Computed maximum atomic spin moments for crystals of four elements

For 7 crystals of four elements I computed the maximum atomic spin moments with r2SCAN. The calculations were carried out in VASP, and the table summarizes the results. I took the crystal structures from earlier relaxations performed with PBE+U. I obtained the mean atomic mass from the chemical formula alone, not from the calculations.

| crystal | structure | max. spin moment of an atom (μB) | mean atomic mass (u) |
|---|---|---|---|
| YMn4Co3O12 | Im-3 | 3.40 | 34 |
| MnGaBO4 | Ccc2 | 4.58 | 28 |
| AlFeBO4 | Pnma | 3.65 | 23 |
| SrV2P2O10 | Fdd2 | 1.10 | 27 |
| LiMn2Cr3O8 | R-3m | 4.21 | 29 |
| K4MnCuF8 | P4/mmm | 4.57 | 30 |
| K4NaCrO4 | Pmmn | 2.73 | 30 |

In this table I find no clear relation between the mean atomic mass and the maximum atomic spin moment. Of the crystals in the table, 4 contain manganese. Their maximum atomic spin moment averages 4.19 μB, against 2.49 μB for all others.